Here are 14 point defects in crystals that contain aluminium, and for each one we've got the change in volume per atom and distance to the site's neighbours, computed with r2SCAN using GPAW.

```
crystal     crystal structure                      defect  change in volume (%)  mean distance to neighbours (Å)
AlB3N4                  P-4m2                    16.7% Hg                16.652                             2.05
Na3AlP2                  Ibam                      25% Te                10.191                             2.84
ZrAl3                  I4/mmm                    16.7% Hg                 5.265                             2.96
V2AlC                P6_3/mmc                      25% Cl                 5.084                             2.53
TiNbAlC                 P-3m1                      25% Zr                 2.224                             2.26
Al4As3P                  Amm2  Te-doped, cell of 32 atoms                 1.857                             2.70
AlCuO2                   R-3m  Zn-doped, cell of 28 atoms                 0.972                             1.99
GaAlAs2                  P3m1                    16.7% Ge                 0.850                             2.47
AlCo                CsCl type                      25% Zn                 0.180                             2.45
MgAl2C2                 P-3m1  Cu-doped, cell of 45 atoms                 0.014                             2.67
Ti5TaAl2C4               P3m1                      25% Zn                -0.099                             2.97
AlAs                rock salt                    12.5% Zn                -0.210                             2.65
AlIn2SbP2               I-4m2  Ge-doped, cell of 30 atoms                -0.432                             2.56
AlIn2Sb3                I-4m2                      25% Ge                -1.246                             2.74
```

Of all the crystals listed, Ti5TaAl2C4 with 25% Zn comes out with the largest distance to the site's neighbours, 2.97 Å, while Zn-doped AlCuO2 has the smallest, 1.99 Å. Between change in volume per atom and distance to the site's neighbours there's no clear relation in this table.